**Calculated mean nearest-neighbour distance and work function for films with (001) faces**

The table below lists mean nearest-neighbour distance and work function for 10 films with (001) faces, all calculated with r2SCAN in the unnamed plane-wave code.

| crystal | crystal structure | film | mean nearest-neighbour distance (Å) | work function (eV) |
|---|---|---|---|---|
| HfNbO4(001) | I4_1/a | 7.8 Å | 1.96 | 3.57 |
| ZrTi4N5(001) | I4/m | 8.6 Å | 2.04 | 2.48 |
| HfTa2C3(001) | Immm | 9.6 Å | 2.20 | 4.28 |
| Al2Co(001) | I4/mmm | 16.6 Å | 2.47 | 2.84 |
| RhGe(001) | P2_13 | 7.3 Å | 2.47 | 4.60 |
| V3Cu2(001) | I4/mmm | 20.6 Å | 2.53 | 4.57 |
| Al2Ru(001) | Fddd | 11.0 Å | 2.56 | 4.53 |
| RhSb2(001) | P2_1/c | 9.0 Å | 2.57 | 4.63 |
| CuAgSn(001) | – | 13 Å, Sn at the surface | 2.71 | 4.53 |
| Ag2Pt(001) | – | 12 Å, Pt at the surface | 2.83 | 5.83 |

For mean nearest-neighbour distance, the range runs from 1.96 Å for HfNbO4(001) up to 2.83 Å for Ag2Pt(001). In most cases a larger mean nearest-neighbour distance goes along with a larger work function. Al2Ru(001) and RhGe(001) are a case where it does not hold. Al2Ru(001) has 2.56 Å for mean nearest-neighbour distance and RhGe(001) has 2.47 Å, yet the work function of Al2Ru(001) is smaller, at 4.53 eV against 4.60 eV.